# Crystals that contain sulfur: band gaps

We calculated the band gaps of 8 crystals that contain sulfur with mTASK in VASP, and the results are listed below. Before these calculations, all structures were relaxed with r2SCAN+rVV10. We did not calculate the mean atomic mass. It is simply worked out from the chemical formula.

| crystal | band gap (eV) | mean atomic mass (u) |
|---|---|---|
| TaMo3S8 (Imm2) | 0.000 | 60.4 |
| SnS (Pnma) | 1.583 | 75.4 |
| GeS (Pnma) | 1.799 | 52.3 |
| GeSnS2 (P2_1/c) | 1.868 | 63.9 |
| InS (R-3m) | 2.167 | 73.4 |
| AlS (R-3m) | 2.604 | 29.5 |
| GaS (R-3m) | 2.932 | 50.9 |
| BS (R-3m) | 2.997 | 21.4 |

Looking down the band gap column, the largest value belongs to BS (2.997 eV) and the smallest to TaMo3S8 (0.000 eV). If you sort the crystals by band gap, the mean atomic mass generally falls as you go, if not at every single step. Not every crystal fits, though. InS has a larger band gap than TaMo3S8 (2.167 eV against 0.000 eV), yet a higher mean atomic mass (73.4 u against 60.4 u).